Films with (001) faces compared by surface energy and mean nearest-neighbour distance

I run SevenNet-0 calculations in SevenNet 0.13.0 for 8 films with (001) faces, and the table shows the resulting surface energy and mean nearest-neighbour distance.

| crystal | crystal structure | film | surface energy (J/m²) | mean nearest-neighbour distance (Å) |
|---|---|---|---|---|
| CaSe(001) | rock salt | 5.9 Å | 0.32 | 2.93 |
| Cd(001) | fcc | 11.3 Å | 0.38 | 3.17 |
| BiAsO4(001) | I4_1/a | 5.8 Å | 0.43 | 1.84 |
| NbGe2(001) | I4/mmm | 17.0 Å | 0.70 | 2.80 |
| IrAs2(001) | P2_1/c | 8.5 Å | 0.93 | 2.43 |
| TiSiGe(001) | C2/c | 10.7 Å | 1.07 | 2.56 |
| Al2O3(001) | C2/m | 21.9 Å | 1.32 | 1.79 |
| Mg2ZnO3(001) | Immm | 18.1 Å | 1.97 | 2.09 |

The mean nearest-neighbour distance and the surface energy mostly run against each other. A larger mean nearest-neighbour distance usually comes with a lower surface energy. TiSiGe(001) and BiAsO4(001) go against this: TiSiGe(001) has the larger mean nearest-neighbour distance (2.56 Å against 1.84 Å), yet its surface energy is higher, 1.07 J/m² against 0.43 J/m².